## Fermi velocity and density of states near the Fermi level calculated for crystals that contain vanadium

In this example, 9 crystals that contain vanadium are compared. Their Fermi velocity and density of states near the Fermi level were calculated with PBE, using FLEUR. The crystal structures used here had been relaxed beforehand with a different method, PBEsol. The mean atomic mass in the table is not a result of the calculations. It follows directly from the formula.

| crystal | structure | mean atomic mass (u) | mean Fermi velocity (×10⁵ m/s) | DOS within 0.2 eV of the Fermi level (states/eV per atom) |
|---|---|---|---|---|
| Hf2V | P-6m2 | 135.97 | 2.733 | 1.02 |
| V2FeAu | P4/mmm | 88.67 | 2.484 | 1.36 |
| HfVB2 | P4/mmm | 62.76 | 6.190 | 0.38 |
| VAlMo | I4mm | 57.96 | 2.765 | 0.65 |
| V2CrFe | P4/mmm | 52.43 | 2.481 | 0.60 |
| Ti2V | P-6m2 | 48.89 | 2.147 | 1.41 |
| Sc2V | P-6m2 | 46.95 | 2.638 | 1.06 |
| ZrVC2 | P-6m2 | 41.55 | 4.096 | 0.35 |
| VSi2 | I4/mmm | 35.70 | 5.009 | 0.40 |

A higher Fermi velocity mostly goes with a lower density of states near the Fermi level in this table, but not in every case. An exception to this tendency is formed by Hf2V and V2CrFe. The Fermi velocity of Hf2V is higher (2.733 ×10⁵ m/s against 2.481 ×10⁵ m/s), yet its density of states near the Fermi level (1.02 states/eV per atom) is higher than that of V2CrFe (0.60 states/eV per atom). The Fermi velocity of V2FeAu (2.484 ×10⁵ m/s) is close to that of V2CrFe (2.481 ×10⁵ m/s). Their density of states near the Fermi level, however, differs clearly, with 1.36 states/eV per atom for V2FeAu against 0.60 states/eV per atom for V2CrFe. Of all crystals in the table, HfVB2 has the highest Fermi velocity, 6.190 ×10⁵ m/s, while Ti2V has the lowest Fermi velocity, 2.147 ×10⁵ m/s.